A computational survey of work function and density of states near the Fermi level in films that contain germanium

We report the work function and density of states near the Fermi level of 9 films that contain germanium, calculated at the optB86b-vdW level with VASP 6.6.1. The geometries used here were obtained from earlier relaxations with PBEsol.

| crystal | crystal structure | film | work function (eV) | DOS within 0.2 eV of the Fermi level (states/eV per atom) |
|---|---|---|---|---|
| TiSiGe(110) | F222 | 8.4 Å | 4.19 | 0.57 |
| Nb2GeS(010) | Imm2 | 5.2 Å | 4.36 | 0.79 |
| TiGe2(010) | Immm | 7.0 Å | 4.40 | 0.65 |
| WSiGe(110) | I4mm | 11.5 Å | 4.52 | 0.62 |
| WMoSi2Ge2(100) | C2/m | 4.0 Å | 4.58 | 1.04 |
| NiRuGe2(001) | P2_1 | 14.2 Å | 4.66 | 0.54 |
| PtGe2(010) | Pnnm | 12.4 Å | 4.73 | 0.44 |
| NiPdGe2(010) | Pmn2_1 | 11.2 Å | 4.74 | 0.44 |
| NiPtGe2(100) | Pmn2_1 | 5.4 Å | 4.74 | 0.54 |

A mean work function of 4.71 eV is obtained for the 3 crystals that contain nickel, as opposed to 4.46 eV for the rest of the set. In broad terms, the density of states near the Fermi level tends to be lower where the work function is larger. One exception is WMoSi2Ge2(100) relative to TiSiGe(110). The work function is 4.58 eV for WMoSi2Ge2(100) and 4.19 eV for TiSiGe(110), but the density of states near the Fermi level of WMoSi2Ge2(100), 1.04 states/eV per atom, is higher than the 0.57 states/eV per atom of TiSiGe(110).